Tabulated band gap and maximum atomic spin moment of crystals of space group R-3

Listed below are 8 crystals of space group R-3 together with their band gap and maximum atomic spin moment. These values were obtained from r2SCAN+rVV10 calculations in the unnamed plane-wave code. Prior to these calculations, all structures were relaxed with PBE. The values of mean atomic mass were taken from the formulas and are not outputs of the calculations.

```
crystal    band gap (eV)  max. spin moment of an atom (μB)  mean atomic mass (u)
VMnB2Se6           0.000                             4.275                  60.1
NiPtF6             2.050                             1.706                  46.0
La2AlFeO6          1.737                             3.934                  45.7
MnPtF6             0.931                             4.014                  45.5
CoSnO3             0.425                             2.568                  45.1
VMnB2S6            0.000                             4.107                  32.0
TiCoO3             0.947                             2.538                  31.0
VMnB2O6            0.000                             3.979                  22.3
```

The data indicate that band gap and maximum atomic spin moment tend to move in opposite directions. A larger band gap is mostly accompanied by a smaller maximum atomic spin moment. The tendency is not followed by La2AlFeO6 and CoSnO3. Here La2AlFeO6 has the larger band gap, 1.737 eV compared with 0.425 eV, while its maximum atomic spin moment of 3.934 μB is larger than the value of 2.568 μB for CoSnO3. MnPtF6 and TiCoO3 have almost equal band gaps, 0.931 eV and 0.947 eV. Their maximum atomic spin moments, however, are clearly different: 4.014 μB and 2.538 μB.